### Volume per atom and density of crystals of three elements

This table gives calculated values of volume per atom and density for 10 crystals of three elements. The calculations were done with PBE in VASP 6.6.1. Unlike the other columns, the mean atomic mass is simply worked out from the formula of each crystal.

```
crystal,structure,volume per atom (Å³),density (g/cm³),mean atomic mass (u)
SiBN,P4/mmm,9.81,3.0,17.6
DyAgH2,P6_3/mmc,13.06,8.7,68.1
HfCuSi3,P4mm,16.60,6.5,65.3
TbW2Si3,Cmmm,17.08,9.9,101.8
SmHf2H,P4/mmm,19.60,10.8,127.1
Y3Si2F,P4mm,22.38,4.2,57.0
Sn3PbS4,Pm-3m,25.56,5.6,86.4
CaZn2Sb2,P-3m1,26.17,5.3,82.9
Cd3SeS2,Imm2,27.28,4.9,80.1
Si2Bi2Te,I4/mmm,29.97,6.7,120.3
```

The highest density in this table is that of SmHf2H, 10.8 g/cm³, while the lowest is that of SiBN, 3.0 g/cm³. The density and the mean atomic mass tend to rise together in this table, although not without exception. Not every pair follows this. The mean atomic mass of DyAgH2 (68.1 u) is lower than that of Sn3PbS4 (86.4 u), even though DyAgH2 has a higher density, 8.7 g/cm³ against 5.6 g/cm³. Although the atoms in Sn3PbS4 are heavier than those in DyAgH2, Sn3PbS4 is less dense. This is because each atom has more room, 25.56 Å³ compared with 13.06 Å³, and density is mean atomic mass divided by volume per atom. The same thing happens with HfCuSi3 and CaZn2Sb2. Although HfCuSi3 has a higher density than CaZn2Sb2 (6.5 g/cm³ versus 5.3 g/cm³), its mean atomic mass is lower (65.3 u versus 82.9 u). CaZn2Sb2 is the less dense of the two even though its atoms are heavier. The reason is that they take up more room: a volume per atom of 26.17 Å³ against 16.60 Å³ for HfCuSi3. Since density is mean atomic mass over volume per atom, the extra room outweighs the extra mass.